Computed shear modulus and mean nearest-neighbour distance for a set of crystals that contain molybdenum

Each row gives the shear modulus and mean nearest-neighbour distance of one of 7 crystals that contain molybdenum, as calculated with EAM in LAMMPS.

```
crystal	structure	shear modulus (GPa)	mean nearest-neighbour distance (Å)
TiTaMo2	P4mm	85.17	2.7679
TiMo	CsCl type	85.55	2.7708
TaMo2	P4/mmm	99.69	2.7619
AgMo3	Pm-3n	113.54	2.6249
TaMo7	C2/m	117.16	2.7319
CoMo2	I4/mcm	126.93	2.5189
TaW12Mo	P-1	147.82	2.7340
```

Where the shear modulus is higher, the mean nearest-neighbour distance is mostly smaller. The tendency fails for TaW12Mo and AgMo3. Although TaW12Mo has the higher shear modulus (147.82 GPa against 113.54 GPa), its mean nearest-neighbour distance is larger (2.7340 Å against 2.6249 Å). The highest shear modulus in the table belongs to TaW12Mo (147.82 GPa), the lowest to TiTaMo2 (85.17 GPa).